**Calculated effective electron mass, formation energy and band gap for crystals that contain barium**

For 14 crystals that contain barium, the effective electron mass, formation energy and band gap were calculated with LDA, using SIESTA 5.4.2. The results are collected in the table that follows. Mean atomic masses follow from the chemical formulas and are therefore not computed quantities. Calculations of this kind cannot show whether all of these crystals can actually be made, and some of them exist only on paper.

```
crystal                    electron mass (mₑ)  formation energy (eV/atom)  mean atomic mass (u)  band gap (eV)
Ba3SrCl8 (Pm-3m)                        0.436                      -2.959                 65.27            5.3
Ba3Sn2O7 (I4/mmm)                       0.359                      -2.726                 63.45            1.8
BaHf2PbO6 (Pmm2)                        0.907                      -3.436                 79.75            3.5
BaZrO3 (cubic perovskite)               0.457                      -3.824                 55.31            3.1
BaCaLi2H6 (Fm-3m)                       0.410                      -0.735                 19.73            1.5
Ba4ZrPb3O12 (Im-3m)                     0.221                      -2.473                 72.71            0.8
BaGeCO (P3m1)                           0.159                      -0.709                 59.49            0.6
BaZrSnPbO6 (Pmm2)                       0.447                      -2.756                 65.05            3.1
BaSrZr2O6 (Pmm2)                        0.542                      -3.863                 50.34            3.2
Ba3Na3BiP2 (P-6)                        0.220                      -0.881                 83.54            0.5
KBa2BrO6 (Fm-3m)                        0.568                      -1.852                 48.97            1.4
Ba3SrTa2O9 (P-3m1)                      0.671                      -3.513                 67.03            3.3
BaSr3F8 (Pm-3m)                         0.499                      -4.358                 46.01            6.5
BaHf2SnO6 (Pmm2)                        0.894                      -3.406                 70.90            3.2
```

The spread in band gap is bounded by Ba3Na3BiP2, at 0.5 eV, and BaSr3F8, at 6.5 eV. Broadly speaking, band gap and formation energy move in opposite directions in this table. One departure from the rule concerns Ba3SrCl8 and BaZrO3. Although Ba3SrCl8 has the larger band gap (5.3 eV, compared with 3.1 eV), its formation energy of -2.959 eV/atom is higher than the -3.824 eV/atom of BaZrO3. Those 4 crystals that contain strontium average 4.6 eV in band gap, while the remaining ones average 1.9 eV.